## Crystals of space group Cm and their calculated minimum optical phonon frequency, transverse speed of sound and Poisson's ratio

We calculate the minimum optical phonon frequency, transverse speed of sound and Poisson's ratio of 9 crystals of space group Cm with PET-MAD-S 1.6, using UPET 0.3.1, and collect the values in the table below. Unlike the other values, the mean atomic mass follows from the formula and requires no calculation.

| crystal | mean atomic mass (u) | min. optical phonon at Γ (cm⁻¹) | transverse speed of sound (km/s) | Poisson's ratio |
|---|---|---|---|---|
| AlGa2P2N | 40 | 120 | 4.010 | 0.238 |
| AlIn4BAs5P | 75 | 39 | 2.517 | 0.285 |
| Sn4Se3S5 | 73 | 58 | 2.311 | 0.253 |
| Sc3AlGa3N7 | 34 | 82 | 4.928 | 0.246 |
| In2BAsP2 | 63 | 66 | 2.932 | 0.272 |
| Y3ScGa2N6 | 45 | 102 | 3.022 | 0.347 |
| Mg10Al3Cd | 31 | 56 | 3.083 | 0.282 |
| Al4As3P | 45 | 79 | 3.510 | 0.253 |
| Cd5HgTeSe5 | 107 | 23 | 1.561 | 0.356 |

The transverse speed of sound and the mean atomic mass largely run against each other: a higher transverse speed of sound usually comes with a lower mean atomic mass. Compared with Mg10Al3Cd, AlGa2P2N has a higher transverse speed of sound, 4.010 km/s against 3.083 km/s, but a mean atomic mass that is higher, 40 u against 31 u.